Mean nearest-neighbour distance and density for a set of crystals of space group P6_3mc

The following table contains calculated values of the mean nearest-neighbour distance and density for 8 crystals of space group P6_3mc. The calculations were carried out in LAMMPS with rigid-ion Morse. Unlike the other columns, the mean atomic mass was not calculated but derived from the formula.

```
crystal,mean nearest-neighbour distance (Å),mean atomic mass (u),density (g/cm³)
TiSnO4,1.805,38.43,2.45
TiGeO4,1.729,30.75,2.32
Mg2Ge3O8,1.899,30.35,4.82
SiGeO4,1.627,27.45,2.42
Mg2ZnO3,1.974,27.00,3.76
Mg2Ti3O8,1.958,24.63,3.65
TiSiO4,1.639,23.32,1.94
MgO,1.988,20.15,2.76
```

Crystals with a larger mean nearest-neighbour distance mostly have a higher density as well. This does not hold for MgO and Mg2Ge3O8. The mean nearest-neighbour distance of MgO is larger (1.988 Å against 1.899 Å), but its density is lower (2.76 g/cm³ against 4.82 g/cm³).

The largest mean nearest-neighbour distance in the table is found for MgO (1.988 Å), the smallest for SiGeO4 (1.627 Å). Along TiSiO4 1.639 Å, TiGeO4 1.729 Å, TiSnO4 1.805 Å, where only one element moves down its group, each step is accompanied by a rise in the mean nearest-neighbour distance.